Young's modulus, bulk modulus and mean nearest-neighbour distance of crystals that contain mercury

Each row is one of 7 crystals that contain mercury. The columns give Young's modulus, bulk modulus and mean nearest-neighbour distance. Every value was calculated with PET-OMat-S, using UPET 0.3.1.

```
crystal,structure,Young's modulus (GPa),bulk modulus (GPa),mean nearest-neighbour distance (Å)
Mn2HgPb,P4/mmm,22.02,43.73,2.93
CuAgHgGeS4,Ama2,40.53,53.07,2.34
Cd4HgSe4S,R3m,41.20,45.15,2.66
MgHg5S6,P3m1,44.33,49.88,2.56
Mn2HgS3,Imm2,44.48,54.73,2.45
MgCdHgS3,P3m1,46.37,52.74,2.52
Zn2HgSeS2,P3m1,63.72,56.65,2.43
```

The bulk modulus and the mean nearest-neighbour distance tend to move in opposite directions. Crystals with a higher bulk modulus mostly have a smaller mean nearest-neighbour distance. Mn2HgS3 goes against this trend. Its bulk modulus is higher than that of CuAgHgGeS4, 54.73 GPa against 53.07 GPa. Yet its mean nearest-neighbour distance is larger, 2.45 Å against 2.34 Å. The mean nearest-neighbour distance spans from 2.34 Å for CuAgHgGeS4 to 2.93 Å for Mn2HgPb.